For this report I calculated the electron affinity, ionisation energy and band gap of 8 films that contain silicon with PBE, using GPAW, and the results are collected in the table.

```
crystal       crystal structure                   film  electron affinity (eV)  ionisation energy (eV)  band gap (eV)
Si3Sn(11-20)               P3m1       10.1 Å, H-capped                   3.460                    4.58          1.119
SiGe5(100)                 Imm2        6.1 Å, H-capped                   3.409                    4.68          1.273
ZnSiN2(100)              Pna2_1                 13.2 Å                   3.507                    5.52          2.011
Si5Ge(100)                I-4m2        3.9 Å, H-capped                   2.992                    5.08          2.093
SiGe(110)           zinc blende        4.0 Å, H-capped                   2.884                    5.04          2.153
SnSiO4(100)             P-42_1m                  4.5 Å                   5.369                    7.91          2.540
SiC(11-20)             wurtzite        9.3 Å, H-capped                   2.215                    5.08          2.862
SiO2(0001)                    –  9 Å, O at the surface                   4.717                    8.37          3.657
```

The band gap ranges from 1.119 eV for Si3Sn(11-20) to 3.657 eV for SiO2(0001). There is a rough trend in the table. The crystals with a higher ionisation energy usually also have a larger band gap. An example that breaks the pattern is ZnSiN2(100) compared with SiGe(110). Its ionisation energy (5.52 eV) is higher than that of SiGe(110) (5.04 eV), and still its band gap (2.011 eV) is smaller than the 2.153 eV of SiGe(110).